## Crystals that contain oxygen: elastic constant C13, density, bulk modulus and elastic constant C11

Calculations with PBEsol in the unnamed code give the elastic constant C13, density, bulk modulus and elastic constant C11 of the 9 crystals that contain oxygen shown in the table.

```
crystal       structure  C13 (GPa)  density (g/cm³)  bulk modulus (GPa)  C11 (GPa)
TiSiO4            P-3m1       90.5             1.92              115.02      150.4
MgZnCd2O4         P-4m2      109.4             5.69              117.21      168.4
LiTaO3              R3c       82.6             7.46              128.32      230.7
MgZn4O5             R3m       93.9             5.15              139.44      214.7
Na2La2Si3O10     I4/mmm       93.4             5.19              156.08      294.5
Y2ScAlO6          P-6m2      127.1             4.59              171.41      259.6
GaInO3              R32      121.9             6.91              189.75      324.3
Hf2CO             P-3m1      118.0            13.38              223.03      454.3
GaIrO4           I4_1md      170.8             8.78              240.36      453.9
```

Reading down the density column, the highest value is that of Hf2CO, 13.38 g/cm³, and the lowest value is that of TiSiO4, 1.92 g/cm³. The density and the elastic constant C11 tend to rise together: where the density is higher, the elastic constant C11 is usually higher too. The trend does not hold for every pair. MgZnCd2O4 has the higher density (5.69 g/cm³ against 4.59 g/cm³), yet its elastic constant C11 is lower than that of Y2ScAlO6 (168.4 GPa against 259.6 GPa).